The data cover 10 crystals of three elements. Their volume per atom and density were computed in Quantum ESPRESSO 7.5 at the PBE level.

```
crystal           volume per atom (Å³)  density (g/cm³)
GaIn5P6 (P31m)                  25.369             4.53
Al4BAs5 (R3m)                   21.947             3.73
Zn3SeS2 (C222)                  19.165             4.90
CsLi3F4 (Pm-3m)                 17.172             2.78
HfSO (P2_13)                    15.443             8.12
MnGa2O4 (spinel)                11.107             5.52
TaNb2N3 (P-62m)                 10.722            10.55
MnPC (Pmm2)                     10.711             5.06
Ta2VN3 (P-6m2)                  10.230            12.31
WMoN2 (Pmma)                    10.143            12.60
```

The density ranges from 2.78 g/cm³ for CsLi3F4 to 12.60 g/cm³ for WMoN2. In most cases, the crystal with the larger volume per atom has the lower density. Some pairs break this pattern. Against the trend, the density of GaIn5P6 is higher than that of CsLi3F4, at 4.53 g/cm³ against 2.78 g/cm³. This holds although the volume per atom of GaIn5P6 is larger, at 25.369 Å³ against 17.172 Å³. Why is GaIn5P6 denser than CsLi3F4? Its atoms are heavier on average, 69 u against 29 u. The larger volume per atom of GaIn5P6 does not offset this. Density is mass over volume, so this is the entire reason. Another exception is the pair of HfSO and MnPC. HfSO has the larger volume per atom, with 15.443 Å³ against 10.711 Å³. Yet the density of HfSO is higher, with 8.12 g/cm³ against 5.06 g/cm³. HfSO is denser than MnPC. Its volume per atom is larger. Its atoms weigh 76 u on average, those of MnPC only 33 u. That difference in mass explains the density fully. The volume per atom is almost equal for TaNb2N3 (10.722 Å³) and MnPC (10.711 Å³). The density is 10.55 g/cm³ for TaNb2N3 and 5.06 g/cm³ for MnPC. For the 3 crystals that contain nitrogen, the density averages 11.82 g/cm³. For all others it averages 4.95 g/cm³.